**A table of degree of spin polarisation near the Fermi level, density of states near the Fermi level and net spin moment per atom for crystals that contain cobalt**

Using FLEUR MaX-R8.1 with LDA, the degree of spin polarisation near the Fermi level, density of states near the Fermi level and net spin moment per atom of 19 crystals that contain cobalt were calculated, and they are listed in the following table. The crystal structures had been relaxed with PBEsol before these calculations.

| crystal | degree of spin polarisation (%) | DOS within 0.2 eV of the Fermi level (states/eV per atom) | net moment per atom (μB) |
|---|---|---|---|
| Fe5Co3 (Im-3m) | 36.22 | 0.683 | 2.2 |
| Co7Pt (Fmm2) | 53.70 | 0.888 | 1.4 |
| Fe2Co5Pd3 (P3m1) | 35.80 | 1.361 | 1.3 |
| Co4PdPt3 (Pmmm) | 59.20 | 1.187 | 1.1 |
| Co3Ir (Pmm2) | 4.27 | 1.294 | 1.0 |
| Co2Cu (CdI2 type) | 61.12 | 0.908 | 1.0 |
| AlCo3 (Fm-3m) | 65.57 | 1.403 | 0.9 |
| CoNi3 (Cu3Au type) | 78.09 | 1.528 | 0.9 |
| AlCo2Pt (I4/mmm) | 37.45 | 1.172 | 0.6 |
| GaCo2Re (Heusler) | 21.75 | 1.805 | 0.5 |
| CoNi2Ag3 (Cm) | 75.72 | 1.585 | 0.4 |
| MnCo3Sn3Pb (R3) | 54.52 | 0.853 | 0.3 |
| Co3Au3Sn2 (P-6m2) | 42.56 | 1.154 | 0.3 |
| FeCoB2 (Pmn2_1) | 64.44 | 0.701 | 0.2 |
| CoNiCu4 (R-3m) | 57.64 | 1.215 | 0.2 |
| AlCo (WC type) | 4.39 | 0.837 | 0.2 |
| Al2CoAg (P4mm) | 22.18 | 0.557 | 0.1 |
| CoPtMo6 (Pm-3) | 15.83 | 1.224 | 0.1 |
| HfCo3C (Pm-3m) | 27.72 | 0.967 | 0.1 |

The net spin moment per atom does not follow the degree of spin polarisation near the Fermi level in any clear way for these crystals. Grouping the crystals shows that the 3 which contain iron reach a mean net spin moment per atom of 1.2 μB, against 0.6 μB for the others. Although Co7Pt and MnCo3Sn3Pb are close in degree of spin polarisation near the Fermi level (53.70 % against 54.52 %), their net spin moments per atom are clearly apart: 1.4 μB for Co7Pt and 0.3 μB for MnCo3Sn3Pb.